Using MACE at the MACE-MPA-0 level, we calculated the formation energy, volume per atom and density of 14 crystals that contain lanthanum. The values are listed below. Note the mean atomic mass column: it comes straight from the formula rather than from the calculations.

```json
[
  {"crystal": "LaInCu2Te2O2", "structure": "P4mm", "formation energy (eV/atom)": -1.2779, "volume per atom (Å³)": 19.70, "mean atomic mass (u)": 83.50, "density (g/cm³)": 7.0},
  {"crystal": "La2ScAlO6", "structure": "C2/m", "formation energy (eV/atom)": -3.5587, "volume per atom (Å³)": 12.26, "mean atomic mass (u)": 44.58, "density (g/cm³)": 6.0},
  {"crystal": "La2ZnNiSb4", "structure": "P-4m2", "formation energy (eV/atom)": -0.7447, "volume per atom (Å³)": 25.39, "mean atomic mass (u)": 111.12, "density (g/cm³)": 7.3},
  {"crystal": "LaTiO3", "structure": "P3m1", "formation energy (eV/atom)": -3.0503, "volume per atom (Å³)": 13.57, "mean atomic mass (u)": 46.95, "density (g/cm³)": 5.7},
  {"crystal": "LaPd2", "structure": "P6/mmm", "formation energy (eV/atom)": -0.7611, "volume per atom (Å³)": 22.74, "mean atomic mass (u)": 117.25, "density (g/cm³)": 8.6},
  {"crystal": "KLaZrSnO6", "structure": "I-4", "formation energy (eV/atom)": -2.7799, "volume per atom (Å³)": 13.96, "mean atomic mass (u)": 48.39, "density (g/cm³)": 5.8},
  {"crystal": "LaNiIrAs2", "structure": "P4/nmm", "formation energy (eV/atom)": -0.8306, "volume per atom (Å³)": 18.40, "mean atomic mass (u)": 107.93, "density (g/cm³)": 9.7},
  {"crystal": "SrLaCuO4", "structure": "Cmmm", "formation energy (eV/atom)": -2.3862, "volume per atom (Å³)": 13.50, "mean atomic mass (u)": 50.58, "density (g/cm³)": 6.2},
  {"crystal": "LaAl2BiO6", "structure": "P4/mmm", "formation energy (eV/atom)": -2.8068, "volume per atom (Å³)": 11.08, "mean atomic mass (u)": 49.78, "density (g/cm³)": 7.5},
  {"crystal": "LaN2", "structure": "I4/mmm", "formation energy (eV/atom)": -0.9267, "volume per atom (Å³)": 14.90, "mean atomic mass (u)": 55.64, "density (g/cm³)": 6.2},
  {"crystal": "LaLu3Y2O9", "structure": "Cm", "formation energy (eV/atom)": -3.6844, "volume per atom (Å³)": 13.93, "mean atomic mass (u)": 65.71, "density (g/cm³)": 7.8},
  {"crystal": "La2SeO2", "structure": "P-3m1", "formation energy (eV/atom)": -3.2445, "volume per atom (Å³)": 20.85, "mean atomic mass (u)": 77.76, "density (g/cm³)": 6.2},
  {"crystal": "LaNi4Cu", "structure": "P-6m2", "formation energy (eV/atom)": -0.2706, "volume per atom (Å³)": 14.69, "mean atomic mass (u)": 72.87, "density (g/cm³)": 8.2},
  {"crystal": "KLaTi2O6", "structure": "Amm2", "formation energy (eV/atom)": -3.2019, "volume per atom (Å³)": 12.28, "mean atomic mass (u)": 36.97, "density (g/cm³)": 5.0}
]
```

La2ZnNiSb4 has the largest volume per atom in the table, at 25.39 Å³, whereas the smallest volume per atom belongs to LaAl2BiO6, at 11.08 Å³. The mean atomic mass and the volume per atom broadly move together. A crystal with a higher mean atomic mass will usually have a larger volume per atom, though not always. Compare LaNiIrAs2 with La2SeO2: LaNiIrAs2 has the higher mean atomic mass (107.93 u against 77.76 u) but the smaller volume per atom (18.40 Å³ against 20.85 Å³).

These results do not show whether each crystal can be made, and a number of them are purely hypothetical.